# Maximum atomic spin moment and formation energy across crystals that contain phosphorus

This entry covers 10 crystals that contain phosphorus. Their maximum atomic spin moment and formation energy come from PBEsol calculations run in SIESTA 5.4.2. The mean atomic mass needs no calculation, since the formula alone fixes it.

| crystal | structure | mean atomic mass (u) | max. spin moment of an atom (μB) | formation energy (eV/atom) |
|---|---|---|---|---|
| Mn2Pb2AsP | P4mm | 105.0 | 2.820 | −0.07 |
| MnWAsP | P3m1 | 86.2 | 2.032 | −0.27 |
| Cs2TiPCl | P-6m2 | 76.0 | 1.719 | −0.91 |
| Mn3Cu3Sb2P | P3m1 | 70.0 | 4.015 | 0.24 |
| Fe3NiAsP | Pmn2_1 | 55.4 | 1.733 | −0.32 |
| Fe4AsP | P4mm | 54.9 | 2.078 | −0.25 |
| GaFe2P | P2_1 | 53.1 | 1.076 | −0.37 |
| Fe3NiP | Pm-3m | 51.4 | 2.209 | 0.57 |
| Li2Mn2AsP | P4mm | 38.3 | 2.962 | −0.54 |
| FePO4 | Cmcm | 25.1 | 3.963 | −1.80 |

The largest maximum atomic spin moment belongs to Mn3Cu3Sb2P, and the smallest to GaFe2P. Knowing the mean atomic mass of a crystal in this table tells you little about its maximum atomic spin moment. For the 4 crystals that contain manganese, the mean maximum atomic spin moment is 2.957 μB, while the other crystals average 2.130 μB.